The table lists 10 films that contain zinc with their surface energy, ionisation energy and mean nearest-neighbour distance, calculated with r2SCAN+D3(BJ) in the unnamed code.

```
crystal          crystal structure    film  surface energy (J/m²)  ionisation energy (eV)  mean nearest-neighbour distance (Å)
Zn2GeSnAs4(100)                I-4  11.5 Å                   1.05                   5.207                                 2.44
LiZnP(110)            half-Heusler  14.2 Å                   0.92                   4.181                                 2.42
ZnP2(100)                   Pna2_1  13.8 Å                   0.80                   5.167                                 2.22
NaScZn4N4(100)                P2/m   5.8 Å                   1.06                   3.684                                 2.05
MgZn2N2(10-11)               P-3m1  10.2 Å                   1.39                   3.781                                 2.04
InGaZnO4(11-20)                R3m   8.2 Å                   1.43                   6.224                                 1.94
ZnAlInO4(11-20)                R3m   4.9 Å                   1.60                   5.849                                 1.88
Zn2SiO4(010)                  Pbam   9.4 Å                   1.40                   5.768                                 1.82
ZnGeO3(10-11)                  R-3   8.2 Å                   1.78                   7.425                                 1.81
ZnCN2(110)                   I-42d  12.4 Å                   0.52                   6.288                                 1.40
```

The mean nearest-neighbour distance and the ionisation energy tend to move in opposite directions: a larger mean nearest-neighbour distance usually means a lower ionisation energy. For Zn2GeSnAs4(100) and NaScZn4N4(100), the mean nearest-neighbour distance is 2.44 Å and 2.05 Å, and the ionisation energy is 5.207 eV and 3.684 eV. Here the crystal with the larger mean nearest-neighbour distance has the higher ionisation energy, against the tendency. ZnP2(100) and MgZn2N2(10-11) form a further exception: ZnP2(100) has the larger mean nearest-neighbour distance (2.22 Å against 2.04 Å), yet its ionisation energy of 5.167 eV is higher than the 3.781 eV of MgZn2N2(10-11). With mean nearest-neighbour distances of 1.82 Å and 1.81 Å, Zn2SiO4(010) and ZnGeO3(10-11) are almost equal in this respect. Their ionisation energies, 5.768 eV and 7.425 eV, are not. Averaged over the 4 crystals that contain oxygen, the ionisation energy is 6.316 eV. For the remaining crystals the mean is 4.718 eV. ZnGeO3(10-11) has the highest ionisation energy in the table, 7.425 eV, and NaScZn4N4(100) the lowest, 3.684 eV.